Calculations with PBEsol in the unnamed plane-wave code gave maximum zone-centre phonon frequency without LO shift, band gap, minimum optical phonon frequency and volume per atom for 7 crystals that contain bromine, as tabulated below.

| crystal | structure | max. phonon at Γ, no LO shift (cm⁻¹) | band gap (eV) | min. optical phonon at Γ (cm⁻¹) | volume per atom (Å³) |
|---|---|---|---|---|---|
| Tl2SiI5Br | I4mm | 325 | 0.00 | −27.0 | 34.28 |
| CsVBr3 | P6_3/mmc | 288 | 0.20 | 31.2 | 30.73 |
| InBr | Cmcm | 100 | 0.65 | 23.1 | 30.27 |
| AgBr | wurtzite | 146 | 0.91 | 16.8 | 28.90 |
| Tl2OsBr6 | Fm-3m | 230 | 0.00 | −28.1 | 28.57 |
| TiBr2 | fluorite | 161 | 0.74 | 153.8 | 23.04 |
| Ni2PBr | P-4m2 | 469 | 0.00 | 104.2 | 16.70 |

Crystals with a higher maximum zone-centre phonon frequency without LO shift mostly have a smaller band gap. CsVBr3 and Tl2OsBr6 run against this tendency. CsVBr3 has the higher maximum zone-centre phonon frequency without LO shift, 288 cm⁻¹ against 230 cm⁻¹, yet its band gap is larger: 0.20 eV against 0.00 eV.

Where a phonon frequency in the table is negative, the mode is imaginary, and the structure is unstable in this form.